How point defects in crystals that contain nitrogen compare in maximum atomic spin moment and gap between filled and empty levels

For 6 point defects in crystals that contain nitrogen, we calculate the maximum atomic spin moment and gap between filled and empty levels with r2SCAN+D4, running the calculations in the unnamed code, and collect the results in the table below. We take the structures as relaxed with r2SCAN and do not relax them again.

| crystal | crystal structure | defect | max. spin moment of an atom (μB) | gap between filled and empty levels (eV) |
|---|---|---|---|---|
| GaN | zinc blende | Ga vacancy, cell of 31 atoms | 0.5 | 0.64 |
| Li2PNO2 | Cmc2_1 | 25% C | 0.4 | 1.82 |
| AlN | wurtzite | N interstitial, cell of 49 atoms | 0.3 | 1.07 |
| NaCNO | R3m | N vacancy, cell of 51 atoms | 0.2 | 0.00 |
| AlGa2N3 | Cm | N vacancy (site 3 of 6), cell of 35 atoms | 0.1 | 0.00 |
| LiNO3 | R-3c | Li vacancy, cell of 29 atoms | 0.0 | 0.00 |

Crystals with a larger gap between filled and empty levels mostly have a larger maximum atomic spin moment as well. With a gap between filled and empty levels of 1.82 eV, Li2PNO2 with 25% C outranks the Ga vacancy in GaN at 0.64 eV. Its maximum atomic spin moment, however, comes out smaller: 0.4 μB for Li2PNO2 with 25% C against 0.5 μB for the Ga vacancy in GaN. No crystal here has a maximum atomic spin moment above that of the Ga vacancy in GaN, 0.5 μB, and none falls below that of the Li vacancy in LiNO3, 0.0 μB.